## Computed electronic permittivity, static permittivity and density, crystals that contain aluminium

For each of 6 crystals that contain aluminium, the electronic permittivity, static permittivity and density were calculated with PBE using VASP and are given in the table below.

| crystal | structure | electronic relative permittivity | static relative permittivity | density (g/cm³) |
|---|---|---|---|---|
| Al2O3 | Cmcm | 3.551 | 82.6 | 4.02 |
| ScAl5N6 | R32 | 5.276 | 39.5 | 3.46 |
| La2AlBiO6 | R-3 | 5.309 | 36.9 | 7.16 |
| Al3GaAs2P2 | Pmm2 | 9.538 | 11.8 | 3.39 |
| ScAlN2 | P-4m2 | 5.919 | 11.3 | 3.30 |
| ScAl3N4 | P3m1 | 5.287 | 10.4 | 3.26 |

Most crystals with a higher density also show a higher static permittivity. One exception is La2AlBiO6 against Al2O3: La2AlBiO6 has the higher density (7.16 g/cm³ against 4.02 g/cm³), yet its static permittivity is lower (36.9 against 82.6).

Expect slightly high volumes and slightly low densities from PBE, compared with measurement.